# Calculated mean nearest-neighbour distance, minimum direct gap and density of crystals that contain oxygen

This table gives calculated mean nearest-neighbour distance, minimum direct gap and density for 7 crystals that contain oxygen. The calculations used PBE+D3 and were run in VASP.

```
crystal,mean nearest-neighbour distance (Å),minimum direct gap (eV),density (g/cm³)
AlGa3O6 (R3),1.92,3.329,5.7
SnO2 (I4_1/amd),2.08,1.743,5.9
GeO2 (rutile),1.91,1.123,5.9
SiO2 (Ima2),1.62,5.889,1.9
SnO2 (rutile),2.08,0.751,6.7
CuAgO (Cmme),1.93,0.253,6.7
SbO2 (C2/c),2.02,2.222,6.5
```

There is a clear tendency here. Where the mean nearest-neighbour distance is larger, the density is usually higher too. SnO2 (I4_1/amd) and CuAgO run the other way. The mean nearest-neighbour distance of SnO2 (I4_1/amd), at 2.08 Å, is larger than the 1.93 Å of CuAgO, yet the density of SnO2 (I4_1/amd) is lower, at 5.9 g/cm³ against 6.7 g/cm³.